**Crystals that contain tungsten: calculated band gaps**

Below we give the band gaps for 15 crystals that contain tungsten, as calculated with HSE06@PBE in GPAW 26.7.0. We relax all crystal structures with PBEsol before these calculations. Unlike the other columns, the mean atomic mass is not a calculated result. It follows from the formula alone.

\begin{tabular}{lrr}
\hline
crystal & mean atomic mass (u) & band gap (eV) \\
\hline
BaWO4 (I4\_1/a) & 64 & 6.4 \\
WMoO6 (I4/mmm) & 47 & 1.8 \\
WO3 (P6/mmm) & 58 & 2.2 \\
WMoPb2O8 (I-4) & 69 & 4.0 \\
Zn3WN4 (Pm) & 55 & 1.7 \\
WPbO5 (I4mm) & 67 & 2.3 \\
WBi2O6 (Cmce) & 78 & 1.8 \\
MgHgW2O8 (P2) & 60 & 4.1 \\
WSb2O6 (Aea2) & 58 & 2.2 \\
WO3 (P-42\_1m) & 58 & 2.7 \\
HfWO5 (Pmn2\_1) & 63 & 2.5 \\
Al6WO12 (R-3) & 28 & 5.0 \\
WGe2O5 (C2/m) & 51 & 3.8 \\
BaSrW2O8 (I-4) & 60 & 6.3 \\
HfWO5 (Pmm2) & 63 & 1.2 \\
\hline
\end{tabular}

The largest band gap belongs to BaWO4 (6.4 eV) and the smallest band gap to HfWO5 (Pmm2) (1.2 eV). The mean atomic mass and the band gap show no clear relation in this table. BaWO4 and HfWO5 (Pmn2_1) have nearly the same mean atomic mass (64 u and 63 u) but clearly different band gap (6.4 eV and 2.5 eV).